Point defects in crystals that contain chlorine, maximum gap near the Fermi level, distance to the site's neighbours and change in volume per atom from calculation

We report calculated maximum gap near the Fermi level, distance to the site's neighbours and change in volume per atom for 14 point defects in crystals that contain chlorine. Calculations used PBE in VASP 6.6.1.

```
crystal,crystal structure,defect,max. gap near the Fermi level (eV),mean distance to neighbours (Å),change in volume (%)
SrCl2,fluorite,"Ag-doped, cell of 24 atoms",3.9,2.974,-2.03
CaClF,Pmmn,"25% Se, +1.2% biaxial strain in the (100) plane",3.8,3.226,1.85
LaCl3,P6_3/m,"Br-doped, cell of 24 atoms",3.6,3.389,0.99
RbKCl2,P4/mmm,25% Sr,3.1,3.482,8.32
MgCl2,P4_2/mnm,"Te-doped, −1% biaxial strain in the (001) plane, cell of 24 atoms",2.4,2.752,2.43
Na4AgCl5,Immm,"S-doped, cell of 30 atoms",2.3,2.711,-0.69
GdCl3,P6_3/m,16.7% Sr,2.0,3.026,4.23
PbICl,Pnma,"Te-doped, cell of 24 atoms",2.0,3.204,2.67
Sr2NCl,R-3m,25% O,1.7,2.653,-2.21
NaAgCl2,P2/m,"S-doped, cell of 24 atoms",1.7,2.664,-0.63
CdSbS2Cl,Pnma,12.5% Se,1.5,2.677,0.15
AgCl,rock salt,"Mg-doped, cell of 32 atoms",1.0,2.547,1.76
Mg2PCl,R3m,"S-doped, +1.2% biaxial strain in the (0001) plane, cell of 28 atoms",0.6,2.502,0.56
Ag2BrCl,R-3m,"25% Zn, −1.5% biaxial strain in the (0001) plane",0.2,2.819,-0.48
```

The distance to the site's neighbours ranges from 2.502 Å for S-doped Mg2PCl to 3.482 Å for RbKCl2 with 25% Sr. In most cases the maximum gap near the Fermi level is larger where the distance to the site's neighbours is larger.

For Ag2BrCl with 25% Zn and Sr2NCl with 25% O the trend does not hold: Ag2BrCl with 25% Zn has the larger distance to the site's neighbours (2.819 Å, 2.653 Å for Sr2NCl with 25% O), and its maximum gap near the Fermi level of 0.2 eV is smaller than the 1.7 eV of Sr2NCl with 25% O. For the subset of 4 crystals that contain silver, the mean distance to the site's neighbours is 2.685 Å. For the remaining crystals it is 2.989 Å.